The table lists the mean nearest-neighbour distance, band gap and density of 13 crystals that contain beryllium, calculated with PBEsol in VASP.

| crystal | structure | mean nearest-neighbour distance (Å) | band gap (eV) | density (g/cm³) |
|---|---|---|---|---|
| LiBeBO3 | P-1 | 1.4928 | 6.12 | 2.4 |
| MgBe2PN | C2/m | 1.9540 | 0.21 | 2.7 |
| BeSiN2 | Pna2_1 | 1.7463 | 4.95 | 3.2 |
| Be4TeS3 | P-43m | 2.1626 | 1.60 | 3.4 |
| BeF2 | rutile | 1.7121 | 8.90 | 3.5 |
| Be3Ga | P-6m2 | 2.2982 | 0.00 | 3.7 |
| Zn3BeS4 | R3m | 2.2328 | 2.54 | 3.8 |
| Ti4Be3Ru | Im-3m | 2.5661 | 0.00 | 5.1 |
| BeCd3Se4 | P-43m | 2.4007 | 1.11 | 5.5 |
| ZnBe | R-3m | 2.3759 | 0.00 | 5.7 |
| VMnBe | Ama2 | 2.3077 | 0.00 | 6.1 |
| Zn2BeHgTe4 | Pmm2 | 2.5909 | 0.90 | 6.3 |
| BeCo2Ge | Heusler | 2.3516 | 0.00 | 8.3 |

- At 2.5909 Å, the mean nearest-neighbour distance of Zn2BeHgTe4 is the largest in the table. At 1.4928 Å, that of LiBeBO3 is the smallest.
- Where the mean nearest-neighbour distance is larger, the density is usually higher too.
- Not all crystals follow this. Ti4Be3Ru has a larger mean nearest-neighbour distance than VMnBe (2.5661 Å against 2.3077 Å) but a lower density (5.1 g/cm³ against 6.1 g/cm³).
- MgBe2PN and BeF2 are another exception: MgBe2PN has the larger mean nearest-neighbour distance (1.9540 Å against 1.7121 Å), but its density is lower (2.7 g/cm³ against 3.5 g/cm³).
- Compare ZnBe and BeCo2Ge: nearly equal mean nearest-neighbour distance (2.3759 Å, 2.3516 Å), clearly different density (5.7 g/cm³, 8.3 g/cm³).